# Calculated electron affinity, ionisation energy and minimum direct gap for films with (001) faces

We used VASP with PBEsol to calculate the electron affinity, ionisation energy and minimum direct gap of 11 films with (001) faces, and the table summarizes what came out.

| crystal | crystal structure | film | electron affinity (eV) | ionisation energy (eV) | minimum direct gap (eV) |
|---|---|---|---|---|---|
| SrCaSi(001) | Pnma | 18.0 Å | 2.212 | 2.5 | 0.3 |
| Pb4TeSe2S(001) | C2/m | 14.2 Å | 4.304 | 5.3 | 1.0 |
| MgGeO3(001) | C2/m | 18.7 Å | 3.834 | 6.4 | 2.7 |
| Al2Ge2O7(001) | C2/c | 4.6 Å | 3.320 | 6.6 | 3.3 |
| MgZnO2(001) | – | 12 Å, Zn at the surface | 4.670 | 5.9 | 1.2 |
| KBrO4(001) | I4_1/a | 6.5 Å | 4.194 | 7.6 | 3.4 |
| InAs(001) | Pa-3 | 3.7 Å | 3.684 | 5.4 | 1.8 |
| NaPF6(001) | Fm-3m | 3.9 Å | 1.946 | 9.1 | 7.2 |
| LiF(001) | rock salt | 16.0 Å | 0.721 | 7.7 | 7.1 |
| ZrS2(001) | P2_1/c | 15.6 Å | 4.540 | 5.4 | 1.1 |
| KHgS(001) | C2/m | 21.3 Å | 2.000 | 3.0 | 1.2 |

There is a general tendency for the minimum direct gap to be larger where the ionisation energy is higher. MgZnO2(001) and InAs(001) go against this tendency: with an ionisation energy of 5.9 eV, MgZnO2(001) exceeds InAs(001) (5.4 eV) in this respect, yet its minimum direct gap, 1.2 eV, is smaller than that of InAs(001), 1.8 eV.